Calculated band gaps for crystals that contain oxygen

This table covers 17 crystals that contain oxygen. It shows band gaps. These were computed with rSCAN, using Quantum ESPRESSO. Geometry: relaxed with PBEsol before the calculations shown here. Unlike the other columns, the mean atomic mass is not computed. The formula gives it.

| crystal | structure | mean atomic mass (u) | band gap (eV) |
|---|---|---|---|
| Mg2CuO3 | Immm | 26.7 | 0.0 |
| Ca2CuO3 | Immm | 31.9 | 0.0 |
| Li2Mn3CoO8 | R3m | 26.1 | 0.2 |
| TaVO5 | I4mm | 44.6 | 0.4 |
| KLaTi2O6 | Amm2 | 37.0 | 2.4 |
| TaNbO5 | Pmm2 | 50.6 | 2.4 |
| NaLiTiMoO6 | R3 | 27.0 | 2.7 |
| Li3TaNb2O9 | Cm | 35.4 | 3.1 |
| MgZnW2O8 | P2 | 48.8 | 3.2 |
| LiTaO3 | R-3c | 47.2 | 3.3 |
| Y2Ti2O7 | Fd-3m | 35.0 | 3.5 |
| CdSO4 | Cmcm | 34.7 | 3.5 |
| LaScNb2O8 | I-4 | 41.5 | 4.0 |
| TiO2 | P3_121 | 26.6 | 4.0 |
| TiSiO4 | Pmc2_1 | 23.3 | 4.3 |
| ZrO2 | P4_2/nmc | 41.1 | 4.6 |
| SiO2 | I-42d | 20.0 | 6.3 |

The mean atomic mass of Mg2CuO3 is 26.7 u. For NaLiTiMoO6, it is 27.0 u, nearly the same. But the band gap values are 0.0 eV and 2.7 eV. Mean atomic mass does not tell us much about band gap here. There is no clear pattern.